Crystals that contain germanium compared by maximum zone-centre phonon frequency without LO shift, volume per atom and minimum optical phonon frequency

For 7 crystals that contain germanium, the maximum zone-centre phonon frequency without LO shift, volume per atom and minimum optical phonon frequency listed here come from calculations with PET-OMAD-S, carried out in UPET. The mean atomic mass shown alongside follows from the formula alone and is not a calculated result.

```
crystal   structure  max. phonon at Γ, no LO shift (cm⁻¹)  volume per atom (Å³)  mean atomic mass (u)  min. optical phonon at Γ (cm⁻¹)
GeO2         C222_1                                  1029                16.326                    35                              -62
SiGeSnN4         Cm                                   821                10.440                    39                              108
GeSnC4         P3m1                                  1224                10.871                    40                              -43
Si2Ge         I-4m2                                   474                20.795                    43                               94
Zr3Ge3N8         R3                                   790                12.419                    43                               99
SiGe2Sn        P3m1                                   351                24.722                    73                               50
Ba3GeSe4     P4/mmm                                   195                32.443                   100                             -134
```

The volume per atom and the maximum zone-centre phonon frequency without LO shift tend to pull in opposite directions: where the volume per atom is larger, the maximum zone-centre phonon frequency without LO shift is usually lower. Not every crystal follows suit. Although GeO2 exceeds SiGeSnN4 in volume per atom, with 16.326 Å³ against 10.440 Å³, its maximum zone-centre phonon frequency without LO shift of 1029 cm⁻¹ is higher than that of SiGeSnN4, which is 821 cm⁻¹. In the table of phonon frequencies, a negative entry is the usual way of writing an imaginary frequency, and its presence tells us that the structure is not stable in this form.